Overview of defect formation energy and density of states near the Fermi level for point defects in crystals that contain phosphorus

For 10 point defects in crystals that contain phosphorus, the table lists defect formation energy and density of states near the Fermi level. These are calculated values, obtained with PBEsol in Quantum ESPRESSO.

| crystal | crystal structure | defect | defect formation energy (eV) | DOS within 0.4 eV of the Fermi level (states/eV per atom) |
|---|---|---|---|---|
| Al3Ga3PN5 | P3m1 | P-on-N antisite (site 1 of 5), cell of 36 atoms | 2.749 | 0.10 |
| AlGaSbP | R3m | Sb-on-Al antisite, cell of 28 atoms | 2.030 | 0.12 |
| Al4Ga2PN5 | P3m1 | Al vacancy (site 3 of 4), cell of 35 atoms | 6.697 | 0.17 |
| Ga2SbP | P3m1 | Ga vacancy (next to 3 P and 1 Sb), cell of 35 atoms | 2.120 | 0.19 |
| LaFe4P12 | Im-3 | Fe vacancy, cell of 33 atoms | 4.135 | 0.22 |
| Ga2PN | R3m | Ga vacancy (next to 3 N and 1 P), cell of 27 atoms | 2.970 | 0.23 |
| SrCuP | P6_3/mmc | Cu interstitial, cell of 25 atoms | 2.518 | 0.23 |
| BaRu2P2 | I4/mmm | B interstitial, cell of 26 atoms | 1.451 | 0.37 |
| NiPdP | P-62m | Ni-on-Pd antisite, cell of 27 atoms | 0.039 | 0.55 |
| Zr6P2O | C2/m | P vacancy, cell of 26 atoms | 4.894 | 0.74 |

Comparing defect formation energy with density of states near the Fermi level across these crystals, I find no recognisable pattern.

These are neutral defects, and the energies are for atoms swapped with the pure elements.